### Mean nearest-neighbour distance and surface energy in a set of films that contain zirconium

For 14 films that contain zirconium, the table gives the mean nearest-neighbour distance and surface energy. These values come from calculations with SevenNet-0, carried out in SevenNet.

| crystal | crystal structure | film | mean nearest-neighbour distance (Å) | surface energy (J/m²) |
|---|---|---|---|---|
| ZrSiO4(100) | I-4m2 | 3.7 Å | 1.7857 | 0.50 |
| CaZrSb2(11-20) | R-3m | 8.4 Å | 2.9431 | 0.73 |
| ZrSeO(001) | P2_13 | 11.6 Å | 2.2561 | 0.95 |
| ZrTiCN(110) | P4/mmm | 9.0 Å | 2.1269 | 1.25 |
| ZrPtGe(110) | half-Heusler | 8.7 Å | 2.6320 | 1.28 |
| ZrO2(010) | Pnma | 5.1 Å | 2.0235 | 1.38 |
| ZrSi2(001) | Cmcm | 9.2 Å | 2.5403 | 1.69 |
| ZrC(001) | rock salt | 11.7 Å | 2.3015 | 1.69 |
| Zr2N(100) | rutile | 8.1 Å | 2.2393 | 1.69 |
| Zr2SiGe(010) | Pmn2_1 | 21.0 Å | 2.6600 | 1.84 |
| Zr2NbN3(10-10) | P-3m1 | 8.3 Å | 2.1576 | 1.89 |
| ZrHfNbN3(11-20) | P3m1 | 9.5 Å | 2.1487 | 1.90 |
| ZrB2(10-11) | P6/mmm | 10.8 Å | 2.0189 | 2.24 |
| ZrCoBC(100) | P4/nmm | 6.7 Å | 1.8311 | 2.29 |

If we set the mean nearest-neighbour distance against the surface energy, no clear pattern emerges for these crystals. The mean nearest-neighbour distance spans from 1.7857 Å for ZrSiO4(100) up to 2.9431 Å for CaZrSb2(11-20). A close match in mean nearest-neighbour distance does not guarantee one in surface energy. ZrO2(010) and ZrB2(10-11), at 2.0235 Å and 2.0189 Å, have surface energies of 1.38 J/m² and 2.24 J/m².